The values in the table below are the minimum direct gap and effective hole mass of 17 crystals that contain selenium, calculated with LAK using VASP 6.6.1. The geometries come from an earlier relaxation with PBE, not from these calculations. The mean atomic mass in the table is not a result of the calculations but follows directly from the formula.

| crystal | mean atomic mass (u) | minimum direct gap (eV) | hole mass (mₑ) |
|---|---|---|---|
| MgZn2SeS2 (P3m1) | 49.7 | 2.6 | 0.44 |
| MgSe (P6_3mc) | 51.6 | 3.6 | 0.68 |
| Mg3Cd5SeS7 (R3m) | 58.6 | 2.1 | 0.63 |
| Mg2Zn3Se5 (R3m) | 64.0 | 2.4 | 0.46 |
| Zn3Cd5SeS7 (R3m) | 66.3 | 1.9 | 0.48 |
| LiYTeSe (P3m1) | 75.6 | 2.4 | 0.42 |
| BaMgSe2 (R-3m) | 79.9 | 2.9 | 0.43 |
| Be2CdHgSe4 (P3m1) | 80.9 | 1.3 | 0.43 |
| CaIn2Se4 (I-42m) | 83.7 | 1.7 | 1.50 |
| Rb2Pd3Se4 (Fddd) | 89.6 | 1.3 | 1.67 |
| Cd5Hg3SeS7 (R3m) | 91.7 | 0.3 | 0.30 |
| Cd3Sn3Se5S (P3m1) | 93.4 | 1.2 | 0.98 |
| Ge2Sn2Te3Se (Cm) | 105.6 | 0.6 | 0.19 |
| MgPb3Se4 (R-3m) | 120.2 | 1.2 | 0.21 |
| CdPbTeSe (R3m) | 131.5 | 1.5 | 0.49 |
| HgPb3Se4 (R-3m) | 142.3 | 1.0 | 0.58 |
| HgPbTeSe (R3m) | 153.6 | 0.5 | 0.75 |

Of all the crystals in the table, Rb2Pd3Se4 has the largest effective hole mass, at 1.67 mₑ, while Ge2Sn2Te3Se has the smallest, at 0.19 mₑ. The minimum direct gap and the effective hole mass do not seem to be connected in any obvious way here.